For 13 crystals of four elements I computed the Young's modulus and bulk modulus with MACE-MPA-0 in MACE 0.3.16, and the results are collected in the table below.

```
crystal     structure  Young's modulus (GPa)  bulk modulus (GPa)
MgMnCd2S4          Pm                   40.6                  54
Mg2Cd2SeS3       Amm2                   41.8                  50
RbYMg4As4        P2/m                   75.6                  49
Ga6As3P2N        P3m1                   77.8                  74
CoIrRuSi6        I4mm                   86.8                 171
TiNbCoRu         Imma                  103.3                 196
AlInP6O18          P1                  107.0                  57
RhIrSb2Se2       P2_1                  175.5                 129
Sr3HfTa2O9       Cmmm                  193.1                 168
BaCaZr2O6       Fm-3m                  214.4                 156
HfGeSn2O8        P2/m                  245.0                 187
CoNiPtRu         P4mm                  279.5                 221
CoWMo2Si8        Immm                  321.6                 226
```

On the whole, a higher bulk modulus goes along with a higher Young's modulus in this set. This does not hold for TiNbCoRu and BaCaZr2O6: the bulk modulus of TiNbCoRu is higher (196 GPa compared with 156 GPa), but its Young's modulus is lower, 103.3 GPa against 214.4 GPa.

CoIrRuSi6 and RhIrSb2Se2 also go against the trend: CoIrRuSi6 has the higher bulk modulus (171 GPa against 129 GPa), yet its Young's modulus is lower, at 86.8 GPa compared with 175.5 GPa for RhIrSb2Se2. For the 3 crystals that contain magnesium, the mean Young's modulus is 52.7 GPa. The rest of the table averages 180.4 GPa.